## Calculated maximum atomic spin moment and maximum gap near the Fermi level for point defects in crystals that contain magnesium

For 7 point defects in crystals that contain magnesium we calculated the maximum atomic spin moment and maximum gap near the Fermi level with DD-r2SCANH in VASP 6.6.1, and the table collects those values. We took the structures as relaxed with r2SCAN and then ran the calculations on them.

```
crystal,crystal structure,defect,max. spin moment of an atom (μB),max. gap near the Fermi level (eV)
MgMoO4,P2/c,"In-doped, cell of 24 atoms",0.757,2.58
MgInAg2F7,Imma,"Cd-doped, cell of 44 atoms",0.710,3.24
MgSe,zinc blende,"Sb-doped, cell of 54 atoms",0.472,1.64
Mg2SiO4,P-3m1,"B-doped, cell of 42 atoms",0.311,5.24
Mg3WN4,Pmn2_1,"V-doped, cell of 32 atoms",0.287,3.38
MgTiO3,R3c,"In-doped, cell of 40 atoms",0.185,4.41
MgGeP2,I-42d,"Ag-doped, cell of 40 atoms",0.119,1.30
```

Knowing the maximum atomic spin moment of a crystal in this table doesn't really tell you much about its maximum gap near the Fermi level.